**Degree of spin polarisation near the Fermi level, density of states near the Fermi level and maximum atomic spin moment of crystals of space group Fm-3m**

The table lists degree of spin polarisation near the Fermi level, density of states near the Fermi level and maximum atomic spin moment for 7 crystals of space group Fm-3m. All values are calculated with PBE in CP2K. Structures were relaxed beforehand with PBEsol.

| crystal | degree of spin polarisation (%) | DOS within 0.2 eV of the Fermi level (states/eV per atom) | max. spin moment of an atom (μB) |
|---|---|---|---|
| GaFe3 | 47.56 | 0.947 | 2.33 |
| Ba2CoWO6 | 100.00 | 0.471 | 2.68 |
| Ba2FeMoO6 | 100.00 | 0.185 | 4.24 |
| HfRuPb2O6 | 92.30 | 0.278 | 1.40 |
| KVTl2F6 | 100.00 | 0.747 | 2.05 |
| InRePb2O6 | 98.45 | 0.326 | 1.56 |
| La2MnNiS6 | 15.16 | 0.340 | 3.21 |

Density of states near the Fermi level and degree of spin polarisation near the Fermi level show no clear relation in this table. The 4 crystals that contain oxygen have a mean degree of spin polarisation near the Fermi level of 97.69 %, the others 54.24 %.

These calculations do not show whether all of these crystals can be made. Some exist only on paper.